On the effective hole mass, effective electron mass, band gap and volume per atom of crystals that contain boron

The following table gives the effective hole mass, effective electron mass, band gap and volume per atom of 11 crystals that contain boron. Every value in it was calculated with LDA in CP2K 2026.2.

| crystal | hole mass (mₑ) | electron mass (mₑ) | band gap (eV) | volume per atom (Å³) |
|---|---|---|---|---|
| Al2GaBAs4 (Cm) | 0.214 | 0.3 | 0.31 | 19.9 |
| Al2In2BAs5 (Cm) | 0.115 | 0.1 | 0.41 | 22.1 |
| AlGa2BAs4 (Cm) | 0.149 | 0.3 | 0.55 | 19.8 |
| B6PN5 (P-6m2) | 0.117 | 0.1 | 0.55 | 9.9 |
| B4P3N (P-43m) | 0.272 | 0.4 | 0.59 | 9.8 |
| Ga2B2AsN3 (P-6m2) | 0.165 | 0.2 | 0.64 | 13.5 |
| ScBN2 (Pmn2_1) | 0.480 | 0.8 | 0.68 | 8.4 |
| GaB2PN2 (P3m1) | 0.380 | 0.4 | 0.72 | 9.5 |
| B2SbAs (R3m) | 0.235 | 0.3 | 0.74 | 15.4 |
| B4PN3 (P-43m) | 0.420 | 0.4 | 1.75 | 7.1 |
| Sc2BN3 (P3m1) | 2.103 | 1.2 | 2.02 | 11.2 |

Broadly, I see band gap and effective hole mass rising and falling together here, in the sense that a larger band gap tends to come with a larger effective hole mass. Not every pair fits. For B6PN5 and Al2GaBAs4 the band gap is 0.55 eV and 0.31 eV, the effective hole mass 0.117 mₑ and 0.214 mₑ, so B6PN5 has the smaller effective hole mass in spite of its larger band gap.

The 3 crystals that contain aluminium have a mean band gap of 0.42 eV, the others one of 0.96 eV. I find the largest band gap for Sc2BN3, at 2.02 eV, and the smallest for Al2GaBAs4, at 0.31 eV. Whether all of these crystals can actually be made is not something these calculations reveal, and some are known only on paper.